### Crystals that contain antimony compared by maximum zone-centre phonon frequency without LO shift, density and minimum optical phonon frequency

The table below lists the maximum zone-centre phonon frequency without LO shift, density and minimum optical phonon frequency of 12 crystals that contain antimony, all calculated with PET-OMat-S in UPET.

```
crystal     structure  max. phonon at Γ, no LO shift (cm⁻¹)  density (g/cm³)  min. optical phonon at Γ (cm⁻¹)
AlIn3Sb4        P-43m                                   271             5.11                            34.67
Al4SbAsP2        Amm2                                   400             3.21                            52.78
Ca2Hg2SbAs       P4mm                                   197             5.96                            24.69
Li3Sb          P4/mmm                                   374             3.23                           207.16
MgSiSb2          P3m1                                   326             3.88                            34.63
ScMn2Sb2        P-3m1                                   208             5.86                            66.20
MnZnSb2        P4/nmm                                   202             7.00                           -66.30
In2SbP           R-3m                                   171             6.31                            60.20
Co2Cu2SbAs       P4mm                                   257             8.47                            99.12
Al7Sb4P3         Imm2                                   405             3.53                            46.24
Ni3Sb4           C2/m                                   212             8.33                            81.06
Ga2SbAs2P        Imm2                                   295             4.65                            55.93
```

A higher maximum zone-centre phonon frequency without LO shift mostly goes with a lower density in this table, although the trend is not strict. Co2Cu2SbAs goes against this: its maximum zone-centre phonon frequency without LO shift is higher than that of Ca2Hg2SbAs (257 cm⁻¹ against 197 cm⁻¹), yet its density is higher (8.47 g/cm³ against 5.96 g/cm³). ScMn2Sb2 and Ni3Sb4 are almost twins in maximum zone-centre phonon frequency without LO shift (208 cm⁻¹ and 212 cm⁻¹) but not in density, where they reach 5.86 g/cm³ and 8.33 g/cm³. Taking the 3 crystals that contain aluminium on their own, their density averages 3.95 g/cm³. For the remaining crystals the mean is 5.97 g/cm³. Of all the crystals in the table, Co2Cu2SbAs has the highest density at 8.47 g/cm³, while Al4SbAsP2 has the lowest density at 3.21 g/cm³.

A quick reminder about the phonon frequencies listed here: a negative entry marks an imaginary frequency, and that tells us the structure is not stable in this form.